Crystals that contain oxygen: minimum direct gaps

Using VASP with LDA, we computed the minimum direct gaps of 9 crystals that contain oxygen. The table gives the values. We did not relax the structures again. They had been relaxed earlier with HSE06+D3. The column for mean atomic mass came from the formula alone, not from the calculations.

```
crystal          minimum direct gap (eV)  mean atomic mass (u)
H15C14SO (P-1)                      0.86                     7
H5C5N3O (P-1)                       2.17                     9
PH2C8OF3 (P-1)                      1.68                    13
CO2 (Pnma)                          6.39                    15
CO2 (Pbcn)                          6.32                    15
FeC5O5 (C2/c)                       3.63                    18
Al2Si4O11 (P-1)                     4.20                    20
HC5SIO (P2_1/c)                     1.17                    26
NbBr2O (C2)                         0.94                    67
```

No clear trend linked the mean atomic mass to the minimum direct gap in this set of crystals.